### Computed change in volume per atom and distance to the site's neighbours for point defects in crystals that contain titanium

We calculated the change in volume per atom and distance to the site's neighbours of 16 point defects in crystals that contain titanium with SevenNet-0, using SevenNet, and list them in the following table.

```
crystal,crystal structure,defect,change in volume (%),mean distance to neighbours (Å)
TiSi4C5,R3m,"B-doped, cell of 40 atoms",1.247,2.0092
TiSiO4,C2,4.17% N,0.993,1.7293
ZrTiCN,P4mm,12.5% V,-2.103,2.2215
Ti3CN2,P-3m1,16.7% Hf,4.223,2.2419
ZrTi3Si4,Pm,"Sc-doped, −2.4% biaxial strain in the (100) plane, cell of 32 atoms",-0.033,2.7092
TiCrC2,R-3m,"Hf-doped, cell of 28 atoms",1.949,2.2200
TiO2,Pbcn,25% Ga,0.758,2.0065
ZrTi4N5,R-3m,5% B,0.659,2.1409
Ti4AlN3,P6_3/mmc,4.17% Mn,-0.349,2.1931
SrTiO3,R3m,"Bi-doped, cell of 35 atoms",5.147,2.1786
Ti2GaN,P6_3/mmc,"Zn-doped, cell of 32 atoms",-0.058,2.9129
HfTiC2,P4/mmm,"B-doped, cell of 32 atoms",0.680,2.3192
Ti4NbC2N3,R3m,8.33% O,-0.035,2.1597
ZrTiN2,R-3m,25% V,-1.009,2.1555
TiTaAl6,P4/mmm,"Pb-doped, cell of 32 atoms",2.267,2.9383
Ti4NbN5,R-3m,20% O,-0.168,2.1344
```

The values of distance to the site's neighbours scatter without a clear dependence on change in volume per atom.